**Calculated lattice parameter c and c-axis Drude plasma energy of crystals of space group R-3m that contain molybdenum**

The following table contains calculated values of lattice parameter c and c-axis Drude plasma energy for 9 crystals of space group R-3m that contain molybdenum. The calculations were carried out in the unnamed code with r2SCAN.

| crystal | c (Å) | c-axis Drude plasma energy (eV) |
|---|---|---|
| Ta3Mo2 | 14.2881 | 5.6 |
| Ti2Mo3 | 13.8797 | 4.5 |
| Nb2Mo3 | 13.9619 | 6.5 |
| V3Mo2 | 13.6017 | 5.7 |
| MoB2 | 20.8852 | 7.5 |
| W4Mo | 13.7020 | 7.5 |
| W3Mo2 | 13.6858 | 7.8 |
| Ta2Mo3 | 14.0157 | 5.8 |
| Zr3Mo2 | 14.7651 | 4.6 |

The highest c-axis Drude plasma energy in the table is found for W3Mo2 (7.8 eV), and the lowest c-axis Drude plasma energy for Ti2Mo3 (4.5 eV). In this table, lattice parameter c and c-axis Drude plasma energy are not related in any clear way.